# Minimum direct gaps of crystals of space group P3m1

Below are the minimum direct gaps of 7 crystals of space group P3m1. They were calculated with VASP 6.6.1, using HLE17. All structures used here had been relaxed beforehand with r2SCAN. The mean atomic mass required no calculation. It was determined from the formula of each crystal.

```
crystal   mean atomic mass (u)  minimum direct gap (eV)
GaIn3N4                  58.78                      0.4
ZnBeHgS3                 61.86                      1.7
AlInAsP                  61.92                      1.1
TiZnN2                   35.32                      1.4
AlInSbAs                 84.62                      0.2
CdZnS2                   60.48                      2.3
HfZnN2                   67.97                      3.1
```

The calculated minimum direct gap was largest for HfZnN2 (3.1 eV) and smallest for AlInSbAs (0.2 eV). The mean atomic mass showed no clear dependence on minimum direct gap across the table. The mean minimum direct gap was 0.6 eV for the 3 crystals that contain indium, and 2.1 eV for the rest.